# Results for lithium vacancies: maximum shift of a host atom and outward shift of the neighbours

Calculations with PBE in VASP provide the maximum shift of a host atom and outward shift of the neighbours of 11 lithium vacancies, which are set out in the table below.

```
crystal      crystal structure                                                               defect  max. shift of a host atom (Å)  mean outward shift of neighbours (Å)
LiHgP                      R3m  Li vacancy, +3% biaxial strain in the (111) plane, cell of 23 atoms                           0.10                                  0.03
LiCoO2                    R-3m                                         Li vacancy, cell of 27 atoms                           0.09                                  0.05
LiIO3                     P6_3                                         Li vacancy, cell of 29 atoms                           0.53                                  0.15
Li2TaNbO6                   R3                           Li vacancy (site 2 of 2), cell of 39 atoms                           0.16                                  0.12
Li2CO3                    C2/c                                         Li vacancy, cell of 35 atoms                           0.19                                  0.16
Li4ZnCd3As4              P-43m                           Li vacancy (4-fold site), cell of 23 atoms                           0.08                                  0.01
LiAgCl2                   P3m1                                         Li vacancy, cell of 35 atoms                           0.23                                  0.22
LiMn2Se4                spinel                                         Li vacancy, cell of 27 atoms                           0.05                                 -0.05
LiNbO3                     R3c                                         Li vacancy, cell of 39 atoms                           0.15                                  0.11
RbLi6BiO6                 R-3m                                         Li vacancy, cell of 27 atoms                           0.18                                  0.13
Li2BrCl                   R-3m                                         Li vacancy, cell of 27 atoms                           0.15                                  0.08
```

Looking across the table, the outward shift of the neighbours is mostly larger where the maximum shift of a host atom is larger, even if this does not hold for every pair of crystals. The comparison between the Li vacancy in LiHgP and the Li vacancy in LiCoO2 does not fit this picture. The maximum shift of a host atom of the Li vacancy in LiHgP is 0.10 Å, larger than the 0.09 Å of the Li vacancy in LiCoO2, but the outward shift of the neighbours of the Li vacancy in LiHgP is smaller, at 0.03 Å compared with 0.05 Å. Within this set, the Li vacancy in LiAgCl2 has the largest outward shift of the neighbours, at 0.22 Å, whereas the Li vacancy in LiMn2Se4 has the smallest outward shift of the neighbours, at -0.05 Å.